# Table of gap between filled and empty levels and maximum atomic spin moment for point defects in crystals that contain aluminium

Below are gap between filled and empty levels and maximum atomic spin moment for 9 point defects in crystals that contain aluminium. They come from calculations with PBEsol, carried out in GPAW. All structures had first been relaxed using PBE.

```
crystal   crystal structure                                                                      defect  gap between filled and empty levels (eV)  max. spin moment of an atom (μB)
ScAlO3                   Cm                                                                      25% Ti                                     0.144                             0.559
Al3GaO6                  R3                                                  Ge-doped, cell of 40 atoms                                     0.028                             0.252
GaAlN2                 P3m1                                  Ga vacancy (site 3 of 3), cell of 47 atoms                                     0.043                             0.249
Al5AsP4                 I-4                                         Al-on-As antisite, cell of 40 atoms                                     0.184                             0.196
Al2GaP3                  Cm                                  Ga vacancy (site 2 of 2), cell of 23 atoms                                     0.085                             0.192
Al5GaN6                  R3                                                  Pb-doped, cell of 48 atoms                                     0.000                             0.139
MgAlGaO4               Imma                                                  Na-doped, cell of 28 atoms                                     0.000                             0.136
Al2AsP                  R3m  P interstitial, +1.2% biaxial strain in the (0001) plane, cell of 29 atoms                                     0.000                             0.120
AlInO3                  R32                                                                      25% Cd                                     0.000                             0.085
```

On the whole, the maximum atomic spin moment rises with the gap between filled and empty levels: where the gap between filled and empty levels is larger, the maximum atomic spin moment is mostly larger too. The Al-on-As antisite in Al5AsP4 and Ge-doped Al3GaO6 go against this tendency. The Al-on-As antisite in Al5AsP4 has the larger gap between filled and empty levels (0.184 eV against 0.028 eV), yet its maximum atomic spin moment is smaller (0.196 μB against 0.252 μB).